Listed here are 8 crystals that contain manganese with their formation energy and mean nearest-neighbour distance, as calculated with PET-OMat-S in UPET 0.3.1. The column of mean atomic mass needs no calculation, since the formula fixes it.

| crystal | structure | formation energy (eV/atom) | mean atomic mass (u) | mean nearest-neighbour distance (Å) |
|---|---|---|---|---|
| Mn9Cu3C2N | P-3m1 | -0.043 | 48.21 | 2.08 |
| CaMnFeP2 | I-4m2 | -0.833 | 42.56 | 2.38 |
| MnNi3 | P4/mmm | 0.002 | 57.75 | 2.46 |
| NbMnFe4 | P-6m2 | -0.019 | 61.87 | 2.47 |
| MnFe2CoNi8 | P4mm | -0.093 | 57.93 | 2.49 |
| Mn3FeNi3Pt | P-4m2 | -0.078 | 73.98 | 2.53 |
| MnNi5PtRu | Immm | -0.030 | 80.57 | 2.54 |
| Mn5NiGeSn | Amm2 | 0.002 | 65.59 | 2.55 |

Of the crystals listed, Mn5NiGeSn has the largest mean nearest-neighbour distance, 2.55 Å, and Mn9Cu3C2N the smallest, 2.08 Å. Where one crystal has a higher mean atomic mass than another, its mean nearest-neighbour distance is usually larger too. Mn9Cu3C2N has a higher mean atomic mass than CaMnFeP2 (48.21 u against 42.56 u), yet its mean nearest-neighbour distance is smaller: 2.08 Å against 2.38 Å.